**Crystals of 5 elements: density and volume per atom**

Each of the 10 crystals of 5 elements in the table was calculated with PBE+D3(BJ) using GPAW 26.7.0, and the columns give their density and volume per atom.

```
crystal                 density (g/cm³)  volume per atom (Å³)
TaVWMoO11 (R3m)                     5.1                 14.94
K2Pb3C3O9F2 (P6_3/mmc)              5.3                 15.03
VMoTeSeS2 (P3m1)                    6.1                 18.92
Nb2W2TeSeS6 (Pm)                    6.9                 19.15
W3MoTeSe4S3 (Pm)                    8.5                 19.38
TaMo2SnSe4S4 (P3m1)                 6.5                 19.94
PdPtTe2SeS (Pm)                     8.9                 20.82
SiGe2SnSe4S4 (Pm)                   4.8                 21.25
Ga2Sb2TeSe4S (Pm)                   5.9                 24.10
Al6Ga2Te2Se3S3 (P3m1)               3.7                 24.68
```

The density ranges from 3.7 g/cm³ for Al6Ga2Te2Se3S3 to 8.9 g/cm³ for PdPtTe2SeS. Knowing the volume per atom of a crystal in this table tells us little about its density. It is useful to keep in mind that density equals the mean atomic mass over the volume per atom. If the mass is given in u and the volume in Å³, a factor of 1.6605 converts the result to g/cm³.